I calculated the mean nearest-neighbour distance and band gap of 15 crystals that contain scandium with PBEsol in the unnamed plane-wave code, and the table below lists the results.

```
crystal,structure,mean nearest-neighbour distance (Å),band gap (eV)
ScTe,NiAs type,2.908,0.0
Y3Sc2InAs6,P3m1,2.785,0.0
Sc3Al3Ga2Ir,P-62m,2.647,0.0
ScPd7As2,I4/mmm,2.552,0.0
ScAlGa4In2Se12,P1,2.499,0.6
ScZnAsSe,R3m,2.477,1.3
Mg2Sc6N,Fm-3m,2.418,0.0
Sc2SeO2,I4/mmm,2.267,1.1
YSc2In2N5,C2/m,2.263,1.4
ScTaC2,P4/mmm,2.229,0.0
Sc3AlN4,C2/m,2.157,0.2
Sc2InBN4,R-3m,2.132,1.2
Sc2O3,Pbcn,2.058,3.6
LuScNb2O8,I-4m2,1.891,3.6
ScAlO3,Pnma,1.847,3.4
```

I get a mean band gap of 2.9 eV for the 4 crystals that contain oxygen and 0.4 eV for the remaining ones. On the whole, the band gap is smaller where the mean nearest-neighbour distance is larger. Compare ScAlGa4In2Se12 with ScTaC2: the first has the larger mean nearest-neighbour distance (2.499 Å against 2.229 Å) and still the larger band gap (0.6 eV against 0.0 eV). A further exception appears when I compare ScZnAsSe with Sc3AlN4. ScZnAsSe has the larger mean nearest-neighbour distance of the two, 2.477 Å against 2.157 Å, yet the band gap of ScZnAsSe is larger, with 1.3 eV against 0.2 eV for Sc3AlN4.